## Calculated minimum direct gap, electron affinity and ionisation energy for films that contain aluminium

Here are minimum direct gap, electron affinity and ionisation energy for 8 films that contain aluminium. All values come from PBE calculations run in GPAW.

```
crystal,crystal structure,film,minimum direct gap (eV),electron affinity (eV),ionisation energy (eV)
Al4GeO8(001),C2/m,22.9 Å,1.964,4.626,6.589
AlGa2N3(010),Imm2,19.1 Å,2.134,3.823,5.867
Al2InP3(11-20),P3m1,4.0 Å,2.239,3.695,5.857
AlAs(110),zinc blende,10.1 Å,1.311,4.506,5.321
AlGaIn2As4(010),Cm,4.2 Å,1.777,3.583,5.261
Al2GaAs2P(100),I-4m2,8.0 Å,1.641,4.026,5.186
CaAl2InAs(11-20),P3m1,4.4 Å,0.725,3.587,4.159
ScAlN2(11-20),R-3m,6.1 Å,1.661,2.522,3.863
```

Al4GeO8(001) comes out with the largest electron affinity, 4.626 eV. The smallest electron affinity belongs to ScAlN2(11-20), at 2.522 eV. In most cases the crystal with the larger electron affinity also has the higher ionisation energy.

Not every pair follows it. For AlAs(110) the electron affinity is 4.506 eV and for AlGa2N3(010) it is 3.823 eV, but the ionisation energy of AlAs(110) (5.321 eV) is lower than that of AlGa2N3(010) (5.867 eV). AlGaIn2As4(010) and CaAl2InAs(11-20) sit side by side in electron affinity, at 3.583 eV and 3.587 eV, but come apart in ionisation energy, at 5.261 eV and 4.159 eV.